We calculated the change in volume per atom and distance to the site's neighbours of 12 antimony-doped crystals with PBE, using VASP 6.6.1, and the results are listed below.

```
crystal	crystal structure	defect	change in volume (%)	mean distance to neighbours (Å)
MgZnSe2	P3m1	Sb-doped, cell of 32 atoms	1.68	2.76
Zn3TeSeS	P3m1	Sb-doped, cell of 24 atoms	1.88	2.58
AlGa2InAs4	R3m	Sb-doped, cell of 32 atoms	1.57	2.64
Si3SnO8	P2/m	Sb-doped, cell of 48 atoms	3.94	2.08
SiGe3	Cm	Sb-doped, cell of 32 atoms	2.13	2.64
Si	Cmcm	Sb-doped, cell of 36 atoms	1.43	2.60
Si5GeN8	R-3m	Sb-doped, cell of 28 atoms	5.42	2.08
ZnCdSnO4	Pmma	Sb-doped, cell of 28 atoms	1.09	2.09
GeTe	R3m	Sb-doped, cell of 32 atoms	-1.19	2.81
TiNb2MoN4	P-6m2	Sb-doped, cell of 32 atoms	2.38	2.30
NiO	R-3m	Sb-doped, cell of 28 atoms	5.19	2.27
HgTe	P3_121	Sb-doped, cell of 24 atoms	-1.98	2.95
```

Crystals with a larger distance to the site's neighbours tend to have a smaller change in volume per atom, though not in every case. Not every pair follows this. For Sb-doped SiGe3 the distance to the site's neighbours is 2.64 Å and the change in volume per atom is 2.13 %. For Sb-doped ZnCdSnO4 they are 2.09 Å and 1.09 %. So the larger distance to the site's neighbours here comes with the larger change in volume per atom. The mean distance to the site's neighbours is 2.15 Å for the 3 crystals that contain oxygen and 2.60 Å for all others.